Table of distance to the site's neighbours and change in volume per atom for point defects in crystals that contain strontium

We calculated the distance to the site's neighbours and change in volume per atom of 15 point defects in crystals that contain strontium with SevenNet-0+D3(BJ), using SevenNet 0.13.0. The results are listed below.

| crystal | crystal structure | defect | mean distance to neighbours (Å) | change in volume (%) |
|---|---|---|---|---|
| Ba3Sr3P4O16 | C2/m | N-doped, cell of 26 atoms | 1.63 | 1.2 |
| Sr3PbO | Pm-3m | Cl-doped, cell of 35 atoms | 2.84 | 3.4 |
| Sr3As2O8 | R-3m | Ge-doped, cell of 26 atoms | 1.76 | 0.2 |
| Cs2SrV4O12 | P4/mmm | 4.17% F | 1.98 | -0.1 |
| Sr3Ti2O7 | I4/mmm | Fe-doped, cell of 24 atoms | 1.97 | -0.1 |
| SrS | rock salt | I-doped, cell of 32 atoms | 3.19 | 2.0 |
| SrC2 | I4/mmm | La-doped, cell of 24 atoms | 2.84 | -1.4 |
| BaSrNiWO6 | F-43m | Cs-doped, cell of 40 atoms | 2.92 | 0.7 |
| SrSnO3 | Pnma | Zr-doped, cell of 40 atoms | 2.10 | 0.6 |
| SrF2 | fluorite | Ba-doped, cell of 24 atoms | 2.64 | 2.8 |
| SrTiO3 | cubic perovskite | N-doped, cell of 40 atoms | 1.91 | 0.6 |
| SrCaTi2O6 | Cmcm | 12.5% Fe | 2.00 | 0.2 |
| BaSrTi2O6 | I4mm | 16.7% As | 2.54 | 29.9 |
| BaSr7Ti8O24 | Pm-3m | Na-doped, cell of 40 atoms | 2.79 | -0.3 |
| Sr2HfTiO6 | I4/m | F-doped, cell of 30 atoms | 2.20 | 0.9 |

Of all entries, BaSrTi2O6 with 16.7% As has the largest change in volume per atom (29.9 %) and La-doped SrC2 the smallest change in volume per atom (-1.4 %). Knowing the change in volume per atom of a crystal in this table tells little about its distance to the site's neighbours. For the 4 entries that contain barium, the mean change in volume per atom comes to 7.9 %. The other entries average 0.8 %.